Calculated density of states near the Fermi level and work function of films with (100) faces that contain indium

For each of 11 films with (100) faces that contain indium, the table gives density of states near the Fermi level and work function. The values come from calculations with PBEsol, carried out in VASP 6.6.1.

\begin{tabular}{lrrrr}
\hline
crystal & crystal structure & film & DOS within 0.2 eV of the Fermi level (states/eV per atom) & work function (eV) \\
\hline
Sc2InFeNi(100) & – & 7 Å, Fe at the surface & 1.21 & 3.470 \\
BaIn4(100) & I4/mmm & 4.9 Å & 0.79 & 3.769 \\
Sc2InNiCu(100) & – & 7 Å, Cu at the surface & 0.77 & 3.620 \\
Hf2In4Tl(100) & – & 10 Å, Tl at the surface & 0.74 & 3.843 \\
MgInPd6(100) & – & 8 Å, Mg at the surface & 0.72 & 4.597 \\
CaIn(100) & I4/mmm & 10.9 Å & 0.64 & 4.002 \\
In3SbP2(100) & – & 8 Å, P at the surface & 0.64 & 4.491 \\
In2SbP(100) & – & 12 Å, P at the surface & 0.55 & 4.470 \\
Al6In(100) & C2/m & 9.4 Å & 0.51 & 4.120 \\
In3Bi2Sb(100) & – & 8 Å, Bi at the surface & 0.51 & 4.375 \\
InAg2IN2(100) & I-4m2 & 8.5 Å & 0.45 & 5.070 \\
\hline
\end{tabular}

The highest density of states near the Fermi level in the table belongs to Sc2InFeNi(100) (1.21 states/eV per atom), the lowest density of states near the Fermi level to InAg2IN2(100) (0.45 states/eV per atom). Crystals with a larger work function tend to have a lower density of states near the Fermi level. Against the trend, MgInPd6(100), although its work function (4.597 eV) is larger than that of Al6In(100) (4.120 eV), has a density of states near the Fermi level of 0.72 states/eV per atom, which is higher than the 0.51 states/eV per atom of Al6In(100).